Values of density, mean nearest-neighbour distance and formation energy for 10 crystals of space group R3m that contain nitrogen. They were calculated in UPET with PET-OMat-S.

| crystal | density (g/cm³) | mean nearest-neighbour distance (Å) | formation energy (eV/atom) |
|---|---|---|---|
| Sc2In2BN5 | 6.1 | 2.1862 | -0.297 |
| Hf2Mo2N3 | 11.4 | 2.1800 | -0.614 |
| HfWCN | 14.4 | 2.2067 | -0.711 |
| ZrTiSiN | 5.3 | 2.2951 | -1.087 |
| TiTaCN | 10.0 | 2.1707 | -1.133 |
| Y3Sc3InN7 | 5.6 | 2.3414 | -1.534 |
| Y3Sc3GaN7 | 5.3 | 2.3057 | -1.555 |
| Zr3HfCN3 | 8.6 | 2.2826 | -1.622 |
| Hf3Ti2CN4 | 10.5 | 2.2127 | -1.630 |
| Y3Sc3AlN7 | 5.0 | 2.2917 | -1.688 |

For mean nearest-neighbour distance, the top value is 2.3414 Å, for Y3Sc3InN7. The bottom value is 2.1707 Å, for TiTaCN. The mean nearest-neighbour distance mostly runs against the density. A higher density tends to mean a smaller mean nearest-neighbour distance.

HfWCN goes against this: its density is higher than that of TiTaCN (14.4 g/cm³ against 10.0 g/cm³), yet its mean nearest-neighbour distance is larger (2.2067 Å against 2.1707 Å). Y3Sc3InN7 against Y3Sc3AlN7 is likewise an exception. Density: 5.6 g/cm³ for Y3Sc3InN7, 5.0 g/cm³ for Y3Sc3AlN7. Mean nearest-neighbour distance: 2.3414 Å for Y3Sc3InN7, 2.2917 Å for Y3Sc3AlN7. So Y3Sc3InN7 has the higher density but the larger mean nearest-neighbour distance. The series Y3Sc3AlN7 2.2917 Å, Y3Sc3GaN7 2.3057 Å, Y3Sc3InN7 2.3414 Å replaces one element by the next one down its group. The mean nearest-neighbour distance increases every time.